Films that contain europium: surface energy, mean nearest-neighbour distance and maximum atomic spin moment

The table below lists the surface energy, mean nearest-neighbour distance and maximum atomic spin moment of 8 films that contain europium. I calculate all values with PBE in VASP.

```
crystal          crystal structure   film  surface energy (J/m²)  mean nearest-neighbour distance (Å)  max. spin moment of an atom (μB)
EuCo2Si2(101)               I4/mmm  3.6 Å                    1.8                                 2.35                              6.53
EuAl4(100)                  I4/mmm  4.3 Å                    1.0                                 2.80                              6.63
EuAl2Si2(11-20)              P-3m1  4.2 Å                    0.9                                 2.59                              6.58
EuSnN2(11-20)                 P3m1  3.8 Å                    0.6                                 2.10                              6.35
EuMnO2(11-20)                 R-3m  3.4 Å                    0.6                                 2.05                              6.55
EuO(001)                 rock salt  5.1 Å                    0.5                                 2.35                              6.56
EuS(001)                 rock salt  8.8 Å                    0.5                                 2.88                              6.60
Eu2TeS(110)                 P4/mmm  6.2 Å                    0.3                                 2.96                              6.66
```

Crystals with a larger maximum atomic spin moment mostly have a larger mean nearest-neighbour distance as well, though not without exception. Compare EuAl4(100) with EuS(001). The maximum atomic spin moment is 6.63 μB for EuAl4(100) and 6.60 μB for EuS(001). The mean nearest-neighbour distance is 2.80 Å and 2.88 Å. So EuAl4(100) has the larger maximum atomic spin moment and yet the smaller mean nearest-neighbour distance. Eu2TeS(110) has the largest maximum atomic spin moment in the table, 6.66 μB, and EuSnN2(11-20) the smallest, 6.35 μB.